Work function and surface energy in a set of films with (11-20) faces

The following table gives the work function and surface energy for 12 films with (11-20) faces. The values are results of PBEsol calculations run in Quantum ESPRESSO 7.5.

```
crystal,crystal structure,film,work function (eV),surface energy (J/m²)
NiBi(11-20),NiAs type,6.2 Å,4.4,1.01
S(11-20),Pm-3m,5.3 Å,5.2,0.24
Pb2TeSe(11-20),R-3m,6.7 Å,4.5,0.54
Y(11-20),hcp,5.4 Å,2.9,1.12
NiPdSi4(11-20),R-3m,3.9 Å,4.5,1.23
Al7Ni(11-20),P-6m2,4.2 Å,4.2,1.26
Hf4Al2CN(11-20),P-3m1,4.8 Å,3.7,2.37
CoRh(11-20),WC type,5.2 Å,4.7,2.77
CoCu(11-20),R-3m,7.4 Å,4.5,2.37
Cu3Au(11-20),R-3m,8.1 Å,4.8,1.44
NbSiC2(11-20),P6_3mc,4.8 Å,4.1,1.84
CrSb(11-20),NiAs type,7.9 Å,4.5,1.26
```

No clear relation between work function and surface energy can be seen in this table.